The following table reports the change in volume per atom and distance to the site's neighbours of 14 bromine-doped crystals. All values were computed at the PET-OMat-S level with UPET 0.3.1.

| crystal | crystal structure | defect | change in volume (%) | mean distance to neighbours (Å) |
|---|---|---|---|---|
| Cd2HgTe2S | P3m1 | Br-doped, cell of 24 atoms | 0.690 | 3.052 |
| GeSnSb2Te5 | Cm | Br-doped, cell of 36 atoms | 0.071 | 3.155 |
| WSi2 | P6_222 | Br-doped, cell of 27 atoms | 2.522 | 2.742 |
| Zn2Cd4Se3S3 | P3m1 | Br-doped, cell of 36 atoms | 2.461 | 2.947 |
| NiO | rock salt | Br-doped, cell of 32 atoms | 5.611 | 2.356 |
| Ge2TeSe | R3m | Br-doped, cell of 28 atoms | −0.354 | 3.160 |
| Be4Se3S | P-43m | Br-doped, cell of 32 atoms | 1.560 | 2.435 |
| RbCa2AsSe | I-4m2 | Br-doped, cell of 25 atoms | 0.762 | 2.896 |
| NaCrS2 | R-3m | Br-doped, cell of 28 atoms | 1.810 | 2.696 |
| MgZn2O3 | Cm | Br-doped, cell of 36 atoms | 4.596 | 2.542 |
| MgCdS2 | R3m | Br-doped, cell of 28 atoms | 2.301 | 2.829 |
| Hf2S | P6_3/mmc | Br-doped, cell of 24 atoms | 1.076 | 2.744 |
| SrClF | P4/nmm | Br-doped, cell of 24 atoms | 1.383 | 3.356 |
| MgCd2Te2Se | P3m1 | Br-doped, cell of 24 atoms | 2.409 | 3.000 |

Crystals with a larger change in volume per atom tend to have a smaller distance to the site's neighbours. One departure from the trend involves Br-doped Zn2Cd4Se3S3 and Br-doped Be4Se3S: Br-doped Zn2Cd4Se3S3 has the larger change in volume per atom of the two (2.461 % versus 1.560 %) but the larger distance to the site's neighbours (2.947 Å versus 2.435 Å). Of all entries, Br-doped NiO shows the largest change in volume per atom, 5.611 %, and Br-doped Ge2TeSe the smallest, −0.354 %. Separating the 4 crystals that contain tellurium from the others gives mean values of the change in volume per atom of 0.704 % and 2.408 %, respectively.